# Results for point defects in crystals that contain platinum: defect formation energy, outward shift of the neighbours and density of states near the Fermi level

Here are 6 point defects in crystals that contain platinum with their defect formation energy, outward shift of the neighbours and density of states near the Fermi level, calculated with r2SCAN+rVV10 using VASP.

| crystal | crystal structure | defect | defect formation energy (eV) | mean outward shift of neighbours (Å) | DOS within 0.4 eV of the Fermi level (states/eV per atom) |
|---|---|---|---|---|---|
| PtSnSe4 | P2/m | Pt-on-Se antisite (next to 2 Pt and 1 Sn), cell of 24 atoms | 1.526 | -0.118 | 0.1 |
| PtSeS | P3m1 | Se-on-Pt antisite (next to 6 S), cell of 36 atoms | 2.444 | 0.138 | 0.1 |
| Pt3Se4S2 | C2/m | Se-on-S antisite, cell of 27 atoms | 0.082 | 0.013 | 0.1 |
| Pt3Te2Se2S2 | P3m1 | Pt-on-Te antisite (site 2 of 2), cell of 36 atoms | 1.097 | -0.135 | 0.2 |
| PtTeSe | P3m1 | Te vacancy, cell of 26 atoms | 2.281 | 0.033 | 0.4 |
| PtTe | R-3m | Te vacancy, cell of 27 atoms | 1.677 | -0.005 | 0.5 |

The largest outward shift of the neighbours belongs to the Se-on-Pt antisite in PtSeS (0.138 Å), while the Pt-on-Te antisite in Pt3Te2Se2S2 has the smallest (-0.135 Å). On the whole, the outward shift of the neighbours rises with the defect formation energy in this table. Compare the Pt-on-Se antisite in PtSnSe4 with the Se-on-S antisite in Pt3Se4S2. The defect formation energy of the Pt-on-Se antisite in PtSnSe4 is higher (1.526 eV against 0.082 eV), and still its outward shift of the neighbours of -0.118 Å is smaller than that of the Se-on-S antisite in Pt3Se4S2, which is 0.013 Å. These are neutral defects. The energies assume the atoms are exchanged with the pure elements.